Below are 9 point defects in crystals that contain ruthenium with their distance to the site's neighbours, density of states near the Fermi level and change in volume per atom, all computed with r2SCAN using the unnamed code.

```
crystal      crystal structure                      defect  mean distance to neighbours (Å)  DOS within 0.4 eV of the Fermi level (states/eV per atom)  change in volume (%)
NbRu3               Cu3Au type                    16.7% Co                            2.712                                                        1.1                 -2.79
Ru                         hcp                    6.25% Ag                            2.728                                                        0.9                  1.48
VRuN                     I-4m2   O-doped, cell of 30 atoms                            2.135                                                        0.7                  0.31
Nb3Ru                   P4/mmm  Mo-doped, cell of 32 atoms                            2.763                                                        0.6                 -0.39
RuO2                      Pa-3                    12.5% Bi                            2.238                                                        0.6                  5.99
Al2NiRu                Heusler  Si-doped, cell of 32 atoms                            2.480                                                        0.4                 -0.42
Al6Ni3PtRu2             P4/mmm  Ag-doped, cell of 48 atoms                            2.779                                                        0.4                  0.60
TiAlRu2                 P4/mmm                      25% Ag                            2.698                                                        0.3                  3.94
Al2CoRu                Heusler  Cu-doped, cell of 32 atoms                            2.551                                                        0.3                 -0.28
```

The largest distance to the site's neighbours belongs to Ag-doped Al6Ni3PtRu2, at 2.779 Å, and the smallest distance to the site's neighbours to O-doped VRuN, at 2.135 Å. No consistent trend links distance to the site's neighbours and change in volume per atom in these data. Although NbRu3 with 16.7% Co and Ru with 6.25% Ag almost match in distance to the site's neighbours, at 2.712 Å and 2.728 Å, their changes in volume per atom differ clearly, at -2.79 % and 1.48 %.